GPAW 26.7.0 calculations with WC give the mean nearest-neighbour distance and effective electron mass listed here for 6 crystals of two elements.

| crystal | mean nearest-neighbour distance (Å) | electron mass (mₑ) |
|---|---|---|
| CO2 (P4_12_12) | 1.3715 | 0.929 |
| GeSe2 (I-42d) | 2.3799 | 0.508 |
| BaO2 (I4/mmm) | 1.8706 | 0.546 |
| Cu3P (ReO3 type) | 2.1688 | 0.278 |
| TiC (zinc blende) | 2.0303 | 0.511 |
| CaSe (CsCl type) | 3.1174 | 0.454 |

A smaller effective electron mass is mostly found in crystals whose mean nearest-neighbour distance is larger. GeSe2 does not fit this trend. Its mean nearest-neighbour distance is larger than that of Cu3P (2.3799 Å against 2.1688 Å), yet its effective electron mass is larger (0.508 mₑ against 0.278 mₑ). CaSe has the largest mean nearest-neighbour distance in the table, 3.1174 Å, and CO2 the smallest, 1.3715 Å.